**Calculated elastic constant C33 and elastic constant C12 across crystals of space group P-4m2**

The table lists the elastic constant C33 and elastic constant C12 of 12 crystals of space group P-4m2, which we calculate with SevenNet-0 in SevenNet.

| crystal | C33 (GPa) | C12 (GPa) |
|---|---|---|
| Rb3K3Ag2O2 | 36.2 | 10.90 |
| MgCdTe2 | 46.0 | 24.28 |
| Na2CdFeAs2 | 46.5 | 12.76 |
| MgCdSe2 | 54.2 | 26.68 |
| MgCdS2 | 67.4 | 30.89 |
| HfSiSe4 | 72.0 | 91.30 |
| Ga2AsP | 106.5 | 38.97 |
| Mn2NiCuBiSb | 117.3 | 72.33 |
| MgCdO2 | 125.5 | 56.15 |
| La2Co3AuSi4 | 149.3 | 83.81 |
| Zr3HfS8 | 156.1 | 133.57 |
| Zr2HfNbO8 | 217.4 | 204.89 |

Where the elastic constant C33 is higher, the elastic constant C12 is usually higher too. An exception is MgCdO2, whose elastic constant C33 of 125.5 GPa is higher than that of HfSiSe4 (72.0 GPa), while its elastic constant C12, 56.15 GPa, is lower than that of HfSiSe4, 91.30 GPa. The elastic constant C33 ranges from 36.2 GPa for Rb3K3Ag2O2 to 217.4 GPa for Zr2HfNbO8. For the 3 crystals that contain hafnium, the mean elastic constant C33 is 148.5 GPa, while the remaining crystals average 83.2 GPa.